Effective hole mass, mean nearest-neighbour distance and density across crystals that contain indium

This entry collects effective hole mass, mean nearest-neighbour distance and density of 10 crystals that contain indium. We calculated everything with vdW-DF-cx, using SIESTA 5.4.2.

| crystal | hole mass (mₑ) | mean nearest-neighbour distance (Å) | density (g/cm³) |
|---|---|---|---|
| Na10In2Se3S5 (P1) | 0.63 | 2.6829 | 2.87 |
| Na5InSe2S2 (P2_1) | 0.60 | 2.6975 | 2.98 |
| AlInAs2 (R3m) | 0.10 | 2.5224 | 4.63 |
| ScInH2F2 (R3m) | 0.64 | 2.0368 | 3.54 |
| Al2GaInN4 (P-42m) | 0.47 | 1.9553 | 5.08 |
| Sc2AlInN4 (P4/mmm) | 0.28 | 2.1165 | 5.36 |
| InSe (C2/m) | 0.23 | 2.7061 | 6.14 |
| YSc6InN8 (Cmmm) | 0.39 | 2.2462 | 5.11 |
| ScAlIn2N4 (R3m) | 0.70 | 2.2246 | 6.51 |
| SrIn2Se4 (Cccm) | 0.64 | 2.7032 | 5.10 |

Sorting by effective hole mass leaves the density column without any clear trend. Na10In2Se3S5 and SrIn2Se4 have nearly the same effective hole mass (0.63 mₑ and 0.64 mₑ) but clearly different densities: 2.87 g/cm³ and 5.10 g/cm³. Among the crystals, 4 contain nitrogen. Their mean density is 5.52 g/cm³, against 4.21 g/cm³ for the remaining ones. Of all crystals in the table, ScAlIn2N4 has the highest density (6.51 g/cm³) and Na10In2Se3S5 the lowest density (2.87 g/cm³).

These results don't settle whether each crystal can be made. Some of them exist only on paper.